I calculated the maximum gap near the Fermi level and defect formation energy of 12 point defects in crystals that contain barium with PBEsol, using the unnamed code, and the values are collected below.

```
crystal      crystal structure                                               defect  max. gap near the Fermi level (eV)  defect formation energy (eV)
Ba2ZnAsN                P2_1/m                     N interstitial, cell of 31 atoms                               0.225                           0.6
BaMnO3        cubic perovskite                         Ba vacancy, cell of 39 atoms                               0.313                           8.3
BaSrCd4P4                 C2/m                    Cu interstitial, cell of 31 atoms                               0.481                           1.6
BaInBO3F2                P-62c                         Ba vacancy, cell of 47 atoms                               3.642                          11.0
Ba2SiO4                   Pnma            O vacancy (site 1 of 3), cell of 27 atoms                               2.254                           5.8
Ba3AlAs3                  Cmce                    Cu interstitial, cell of 29 atoms                               0.616                           1.0
BaTe                 CsCl type                    Te interstitial, cell of 33 atoms                               0.249                           4.3
Ba2LaNbO6                 C2/m                         La vacancy, cell of 39 atoms                               2.689                          11.9
Ba2TiSnO6                 Amm2  O vacancy (next to 1 Sn and 1 Ti), cell of 39 atoms                               1.493                           4.3
BaAg2O2               I4_1/amd                    Ag interstitial, cell of 31 atoms                               1.081                           2.3
BaScIO2                   Cmcm                         Ba vacancy, cell of 29 atoms                               2.182                           8.4
BaLiAgGeSe4                I-4                         Li vacancy, cell of 31 atoms                               0.596                           2.2
```

The largest maximum gap near the Fermi level I found is that of the Ba vacancy in BaInBO3F2 (3.642 eV). The smallest maximum gap near the Fermi level is that of the N interstitial in Ba2ZnAsN (0.225 eV). Crystals with a higher defect formation energy mostly have a larger maximum gap near the Fermi level as well. One exception is the Ba vacancy in BaMnO3: its defect formation energy is higher than that of the Ag interstitial in BaAg2O2 (8.3 eV against 2.3 eV), yet its maximum gap near the Fermi level is smaller (0.313 eV against 1.081 eV). For the Ba vacancy in BaMnO3 the defect formation energy is 8.3 eV and the maximum gap near the Fermi level 0.313 eV. For the Ba vacancy in BaScIO2 the defect formation energy is similar at 8.4 eV, but the maximum gap near the Fermi level is clearly different at 2.182 eV. Averaged over the 7 crystals that contain oxygen, the maximum gap near the Fermi level is 1.951 eV, against 0.433 eV for the rest. The pure elements serve as the reference for exchanged atoms, and all defects are neutral.